# Calculated maximum atomic spin moments for crystals that contain vanadium

Calculations with r2SCAN in the unnamed code gave the maximum atomic spin moments for 10 crystals that contain vanadium, which are tabulated below. Structural relaxation had been performed beforehand with PBE. The mean atomic mass was not a result of the calculations but followed from the chemical formula.

| crystal | structure | max. spin moment of an atom (μB) | mean atomic mass (u) |
|---|---|---|---|
| TiV3O8 | Pmmm | 0.93 | 27.4 |
| CsVAs2Te7 | C2 | 1.89 | 111.5 |
| TiV3O8 | Cmmm | 0.88 | 27.4 |
| KLaV2O6 | P4/mmm | 0.83 | 37.6 |
| Li2VCoP2 | P-4m2 | 1.24 | 31.0 |
| V2CoNiGe2 | P-4m2 | 0.66 | 60.8 |
| Ti2TaVO8 | P1 | 1.43 | 38.0 |
| HfNbV2O8 | P2 | 1.27 | 41.8 |
| V2CoNiSiGe | I2_12_12_1 | 0.62 | 53.4 |
| Zr11VO24 | Pmm2 | 0.77 | 40.0 |

Of the crystals listed, CsVAs2Te7 had the largest maximum atomic spin moment (1.89 μB) and V2CoNiSiGe the smallest (0.62 μB). Within this set of crystals, the mean atomic mass showed no clear dependence on the maximum atomic spin moment.